# Computed distance to the site's neighbours and change in volume per atom for point defects in crystals that contain lead

Let me start with what is in the table: 14 point defects in crystals that contain lead and their distance to the site's neighbours and change in volume per atom, each value from a UPET calculation with PET-OMAD-S.

```
crystal   crystal structure                                         defect  mean distance to neighbours (Å)  change in volume (%)
Si3Pb3N8                 C2                                        12.5% S                            2.252                 9.083
NaPb3            Cu3Au type                                       8.33% In                            3.396                -1.032
Pb4TeSe3               Cmmm                     Sb-doped, cell of 32 atoms                            3.080                -0.400
PbSe                 I4/mmm  25% Au, +1% biaxial strain in the (001) plane                            2.947                -5.675
PbS               rock salt                                        3.7% Mg                            2.714                -1.133
SnPbTe2                Pmma                                         25% In                            3.170                -1.628
SnPb4Te5               R-3m                                       8.33% In                            3.115                -0.849
Ta3Pb                 Pm-3n                                       16.7% Nb                            3.088                 0.076
GePb2C                  R3m                      B-doped, cell of 28 atoms                            2.392                -0.188
SnPb3O6                 R-3                     Bi-doped, cell of 40 atoms                            2.145                 2.084
SnPbTeS                 R3m                     Bi-doped, cell of 28 atoms                            2.991                 0.393
SiGe2Pb                 R3m                     Al-doped, cell of 28 atoms                            2.524                 0.161
SnPbSeS                 R3m                     Sb-doped, cell of 28 atoms                            2.852                -0.556
PbO2                 rutile                                        6.25% C                            2.264                 2.047
```

There's a trend here: go to a larger distance to the site's neighbours and the change in volume per atom tends to be smaller. Take Ta3Pb with 16.7% Nb and PbS with 3.7% Mg, though. The distance to the site's neighbours of Ta3Pb with 16.7% Nb is larger, 3.088 Å to 2.714 Å, but its change in volume per atom, at 0.076 %, is larger than the -1.133 % of PbS with 3.7% Mg. A further pair goes against the trend. Comparing SnPb4Te5 with 8.33% In with PbSe with 25% Au, the distance to the site's neighbours is 3.115 Å against 2.947 Å, so SnPb4Te5 with 8.33% In has the larger distance to the site's neighbours, while its change in volume per atom comes out larger: -0.849 % against -5.675 %. Now PbSe with 25% Au and Bi-doped SnPbTeS are almost equal in distance to the site's neighbours, 2.947 Å and 2.991 Å, yet their change in volume per atom differs clearly, -5.675 % against 0.393 %. Averaging the change in volume per atom over the 3 crystals that contain selenium gives -2.210 %. Over the others it gives 0.819 %.